For 7 crystals that contain tin I have computed the volume per atom and band gap with WC, using ABINIT. The results are collected in the table below.

| crystal | volume per atom (Å³) | band gap (eV) |
|---|---|---|
| Si5Sn (I-4m2) | 22.1 | 0.19 |
| SnO2 (P3_221) | 16.9 | 1.81 |
| Si5Sn (P3m1) | 22.2 | 0.00 |
| SiSn3 (P-4m2) | 30.9 | 0.00 |
| SnTe (rock salt) | 31.1 | 0.00 |
| TiSnO3 (P4mm) | 12.9 | 0.96 |
| SnO2 (P3_121) | 16.8 | 1.79 |

- Looking down the table, I see that the crystals with a larger volume per atom mostly show a smaller band gap.
- Consider SnO2 (P3_221) and TiSnO3. The volume per atom is 16.9 Å³ for SnO2 (P3_221) and 12.9 Å³ for TiSnO3, so SnO2 (P3_221) has the larger volume per atom. Its band gap, however, is larger: 1.81 eV, as against 0.96 eV.
- The mean band gap is 1.52 eV for the 3 crystals that contain oxygen and 0.05 eV for all the others.